Table of volume per atom, formation energy and net spin moment per atom outside the frozen 4f shells for crystals of three elements

Calculated volume per atom, formation energy and net spin moment per atom outside the frozen 4f shells for 9 crystals of three elements. Method PBE, program VASP 6.6.1. Mean atomic mass: taken from the formula, not computed.

```
crystal     structure  volume per atom (Å³)  mean atomic mass (u)  formation energy (eV/atom)  net moment per atom, without frozen 4f (μB)
HoFe4C4      P4_2/nmc                   9.0                 48.48                       0.116                                         0.13
PrNi4Ge2     P4_2/mnm                  14.8                 74.42                      -0.464                                         0.00
SmNi2As2       P4/nmm                  16.5                 83.52                      -0.820                                         0.00
TmAlFe           Amm2                  17.5                 83.92                      -0.329                                         0.52
Dy4Ga16Co3     P4/mmm                  17.5                 84.45                      -0.510                                         0.00
Nd4Ga16Co3     P4/mmm                  18.5                 81.28                      -0.500                                         0.00
Dy3Mn2Ga3        Cmcm                  20.9                100.82                      -0.389                                         0.65
Ho5Mn3Ga2       I2_13                  22.1                112.89                      -0.076                                         0.70
Er2V3Sn5       Cmc2_1                  22.5                108.09                      -0.109                                         0.73
```

In most rows a larger net spin moment per atom outside the frozen 4f shells goes with a higher formation energy. Counterexample: net spin moment per atom outside the frozen 4f shells of Dy3Mn2Ga3 is larger than that of HoFe4C4 (0.65 μB, 0.13 μB), yet the formation energy of Dy3Mn2Ga3 is lower (-0.389 eV/atom, 0.116 eV/atom).